Using PBEsol calculations run in VASP, the electron affinity and band gap were determined for 17 films that contain magnesium. The results are shown below.

```
crystal            crystal structure                     film  electron affinity (eV)  band gap (eV)
MgHf2O5(001)                    Cmcm                    5.2 Å                   2.204           3.28
Na2MgCl4(100)                   Pbam                   13.7 Å                   2.763           3.98
MgS(11-20)                  wurtzite                    6.0 Å                   2.983           3.24
MgZn3S4(100)                  Pmn2_1                    3.8 Å                   3.166           3.19
Mg4TeS3(11-20)                  P3m1                    4.2 Å                   3.242           2.59
Mg3BN3(110)                   P4/mmm                    4.4 Å                   3.273           0.94
MgCdTe2(11-20)                   R3m                    4.6 Å                   3.286           2.39
MgZn2N2(10-11)                 P-3m1                   10.2 Å                   3.578           0.26
MgZn2CdTe4(010)                   Cm                    6.6 Å                   3.662           1.67
Mg4HgTe5(100)                    I-4                    5.1 Å                   3.682           1.92
MgCdSeS(11-20)                  P3m1                    6.2 Å                   3.689           2.32
Mg2Cd3Te5(11-20)                 R3m                    9.2 Å                   3.727           1.80
Mg3Hg2SeS4(11-20)                R3m                    4.1 Å                   3.762           2.06
MgCd2Se3(100)                  I-4m2                    4.3 Å                   3.771           2.15
MgCdSe2(11-20)                  P3m1                    8.5 Å                   4.008           2.03
Mg2ZnCdO4(001)                     –  12 Å, Cd at the surface                   4.010           0.49
MgCdAsCl(11-20)                 P3m1                    6.6 Å                   4.448           0.62
```

The electron affinity and the band gap broadly move in opposite directions. Where the electron affinity is larger, the band gap is usually smaller. Comparing MgCdSe2(11-20) with MgZn2N2(10-11) shows a departure from the tendency: MgCdSe2(11-20) has the larger electron affinity (4.008 eV versus 3.578 eV) but the larger band gap (2.03 eV versus 0.26 eV).